Below are the formation energy and maximum zone-centre phonon frequency without LO shift of 15 crystals of space group I4/mmm. None of these values is measured: each was calculated with PBEsol, using VASP 6.6.1.

```
crystal,formation energy (eV/atom),"max. phonon at Γ, no LO shift (cm⁻¹)"
SrCa2F6,-3.95,405.8
Ba2HfO4,-3.29,544.1
K2CaF4,-3.23,455.1
Ta2O5,-2.75,1043.5
Ba3SO2,-2.25,283.4
K2HgF4,-2.16,388.9
NbPb2O4,-1.77,544.9
LaRh2Si2,-1.11,360.3
SrNi2Ge2,-0.55,254.3
Li2GeN2,-0.18,949.3
GaAu2,-0.13,130.3
NbW4,-0.05,255.2
FeNi2,-0.04,295.6
MoAs2,-0.04,223.2
NiAg2,0.18,217.9
```

Of the crystals in the table, Ta2O5 has the highest maximum zone-centre phonon frequency without LO shift (1043.5 cm⁻¹) and GaAu2 the lowest maximum zone-centre phonon frequency without LO shift (130.3 cm⁻¹). On the whole, the maximum zone-centre phonon frequency without LO shift is lower where the formation energy is higher. Compare Li2GeN2 with Ba3SO2: Li2GeN2 has the higher formation energy (-0.18 eV/atom against -2.25 eV/atom) but the higher maximum zone-centre phonon frequency without LO shift (949.3 cm⁻¹ against 283.4 cm⁻¹). Another pair that breaks the pattern is Ta2O5 and SrCa2F6. Although Ta2O5 has the higher formation energy, at -2.75 eV/atom compared with -3.95 eV/atom, its maximum zone-centre phonon frequency without LO shift of 1043.5 cm⁻¹ is higher than that of SrCa2F6, which is 405.8 cm⁻¹. For the 4 crystals that contain oxygen, the mean maximum zone-centre phonon frequency without LO shift comes to 604.0 cm⁻¹. For all other crystals it is 357.8 cm⁻¹.